For 15 films with (010) faces, the work function and density of states near the Fermi level were calculated with PBE using PySCF. The results are given in the table. Atomic positions and cell parameters were taken from earlier relaxations with PBEsol.

```
crystal         crystal structure                    film  work function (eV)  DOS within 0.2 eV of the Fermi level (states/eV per atom)
Si2Ge3Pb(010)                Imm2                  12.2 Å                4.43                                                        0.2
AuSe(010)                    C2/m                   7.5 Å                4.88                                                        0.2
WMoSi4(010)                  Cmmm                  11.7 Å                4.56                                                        0.4
PdPtGe2(010)               Pmn2_1                   5.7 Å                4.57                                                        0.5
PdPtSi2(010)               Pmc2_1                   6.0 Å                4.96                                                        0.5
WMo2Si6(010)                 Immm                   7.8 Å                4.57                                                        0.5
CoTe2(010)                      –  9 Å, Te at the surface                4.71                                                        0.6
TiGe2(010)                   Immm                   5.3 Å                4.04                                                        0.7
NbWSi4(010)                P2_1/m                   4.6 Å                4.39                                                        0.8
NbW(010)                     Cmmm                  13.5 Å                4.59                                                        0.8
WMo(010)                     Cmmm                   8.9 Å                4.84                                                        0.8
Co3Te4Se2(010)                  –  9 Å, Se at the surface                4.92                                                        0.8
TaNbAsP(010)                 Imm2                   5.1 Å                4.52                                                        0.9
HfIn(010)                    Pnma                   6.1 Å                4.31                                                        1.1
PtIr(010)                       –  8 Å, Ir at the surface                5.61                                                        1.4
```

Within this table, the work function cannot be inferred from the density of states near the Fermi level. The two show no clear trend.